Calculated formation energy, maximum zone-centre phonon frequency without LO shift and minimum optical phonon frequency of crystals of space group P4/mmm that contain carbon

The table below gives the formation energy, maximum zone-centre phonon frequency without LO shift and minimum optical phonon frequency of 10 crystals of space group P4/mmm that contain carbon. I calculated all values with MACE-MPA-0 in MACE.

| crystal | formation energy (eV/atom) | max. phonon at Γ, no LO shift (cm⁻¹) | min. optical phonon at Γ (cm⁻¹) |
|---|---|---|---|
| TiMoC2 | -0.4363 | 511 | 178.79 |
| MgTi6AlC2 | -0.4767 | 547 | 135.02 |
| LiTiCo6C2 | -0.1252 | 638 | 77.58 |
| ZnCr6GeC2 | 0.0301 | 671 | 65.12 |
| ZrMoC2 | -0.3040 | 570 | -109.54 |
| TaMoCN | -0.4793 | 376 | -121.38 |
| NbAlC2 | 0.0233 | 396 | -167.51 |
| V6Zn2SeC | 0.2556 | 906 | -185.40 |
| Zn2Fe6SeC | 0.5042 | 938 | -203.82 |
| Gd4BiSbC4 | 0.2447 | 511 | -329.39 |

At 178.79 cm⁻¹, the minimum optical phonon frequency of TiMoC2 is the highest in the set. The lowest minimum optical phonon frequency belongs to Gd4BiSbC4, with -329.39 cm⁻¹. As a tendency, the formation energy and the minimum optical phonon frequency run in opposite directions: the crystals whose formation energy is higher mostly have a minimum optical phonon frequency that is lower. LiTiCo6C2 does not fit this tendency: its formation energy is higher than that of TaMoCN (-0.1252 eV/atom against -0.4793 eV/atom), yet its minimum optical phonon frequency is higher (77.58 cm⁻¹ against -121.38 cm⁻¹). Crystals that contain titanium, of which there are 3, average 130.46 cm⁻¹ in minimum optical phonon frequency, while the others average -150.27 cm⁻¹.

Where the table gives a phonon frequency with a minus sign, the frequency is in fact imaginary. Such a mode means that the crystal is not stable in the form I computed.